The effective electron mass and maximum zone-centre phonon frequency without LO shift shown below were computed for 21 crystals that contain antimony using LDA in SIESTA.

```
crystal                electron mass (mₑ)  max. phonon at Γ, no LO shift (cm⁻¹)
ZrCoSb (half-Heusler)               1.674                                 245.4
Ca2SbI (P3m1)                       0.605                                 221.7
Li5SbO5 (C2/m)                      0.564                                 678.6
ScSbTeSe2 (R3m)                     0.551                                 253.7
ScGaSb2 (P3m1)                      0.545                                 236.9
GeSb2O6 (P-31m)                     0.524                                 607.1
TaSbC2 (R3m)                        0.498                                 743.2
GaBSbP (P3m1)                       0.360                                 686.1
Al5Sb2As2P (R3m)                    0.350                                 429.9
TaFeSb (half-Heusler)               0.316                                 286.2
AlBSbP (P3m1)                       0.262                                 677.4
BSbO4 (I4_1/amd)                    0.260                                 979.1
InSbS3 (R3m)                        0.245                                 291.7
InSb2BrO4 (P4/mmm)                  0.223                                 560.6
Mg3SbH3 (Pm-3m)                     0.217                                 576.6
AlGaSbP (P3m1)                      0.194                                 388.9
Al2SbAs (P-4m2)                     0.142                                 364.1
Al2GaSb2As (P3m1)                   0.118                                 341.1
AlGaSbAs (P3m1)                     0.117                                 332.2
Al2SbAs (R3m)                       0.107                                 364.6
AlGa2SbAs2 (I-4m2)                  0.035                                 362.7
```

Among these crystals, ZrCoSb has the largest effective electron mass, at 1.674 mₑ, while AlGa2SbAs2 has the smallest, at 0.035 mₑ. Knowing the maximum zone-centre phonon frequency without LO shift of a crystal in this set says little about its effective electron mass.